Listed below are Young's modulus, volume per atom and elastic constant C44 of 9 crystals of space group I4/m. Every value was calculated with PET-MAD-S 1.6 using UPET 0.3.1.

| crystal | Young's modulus (GPa) | volume per atom (Å³) | C44 (GPa) |
|---|---|---|---|
| V4N5 | 402.79 | 9.01 | 162.05 |
| Sc4AlN5 | 393.44 | 10.73 | 179.47 |
| YSc4N5 | 354.29 | 11.99 | 153.32 |
| Sc4GaN5 | 345.41 | 10.98 | 161.43 |
| Sc4InN5 | 337.43 | 11.58 | 155.70 |
| Sc5PN4 | 309.40 | 12.75 | 127.17 |
| TaNb4N5 | 288.67 | 10.86 | 65.69 |
| Sc5GeTe4 | 87.76 | 24.66 | 24.92 |
| Ba2CaWSe6 | 35.13 | 28.54 | 4.33 |

Sc4AlN5 shows the highest elastic constant C44 here (179.47 GPa), Ba2CaWSe6 the lowest (4.33 GPa). In most cases, the Young's modulus is higher where the elastic constant C44 is higher.

Compare Sc4AlN5 with V4N5: Sc4AlN5 has the higher elastic constant C44, 179.47 GPa against 162.05 GPa, and still its Young's modulus (393.44 GPa) is lower than that of V4N5 (402.79 GPa). Taking the 6 crystals that contain scandium as one group, their mean elastic constant C44 is 133.67 GPa, against 77.36 GPa for the rest.